This entry lists 6 crystals that contain nickel together with their bulk modulus, volume per atom and Young's modulus, which I obtained from SevenNet-l3i5 calculations in SevenNet 0.13.0. The column with mean atomic mass is taken from the formula, not from any calculation.

| crystal | structure | bulk modulus (GPa) | mean atomic mass (u) | volume per atom (Å³) | Young's modulus (GPa) |
|---|---|---|---|---|---|
| NiPdPt4Ge3 | Pm | 162.3 | 129 | 15.4 | 54.9 |
| NiB | CsCl type | 364.4 | 35 | 7.6 | 62.9 |
| Ni2Pd2SiGe3 | Pm | 132.4 | 72 | 14.9 | 75.8 |
| MnAl3Ni4 | Im-3m | 163.5 | 46 | 12.0 | 98.0 |
| Al7Co4Ni3 | P3m1 | 141.4 | 43 | 12.9 | 114.1 |
| Ni3Sb | Cu3Au type | 165.8 | 74 | 12.9 | 152.2 |

I see the volume per atom and the bulk modulus moving in opposite directions in most cases: a crystal with a larger volume per atom usually has a lower bulk modulus. An exception I find is NiPdPt4Ge3, whose volume per atom (15.4 Å³) is larger than that of Ni2Pd2SiGe3 (14.9 Å³) while its bulk modulus (162.3 GPa) is higher than that of Ni2Pd2SiGe3 (132.4 GPa). NiB has the highest bulk modulus in the table, 364.4 GPa, and Ni2Pd2SiGe3 the lowest, 132.4 GPa.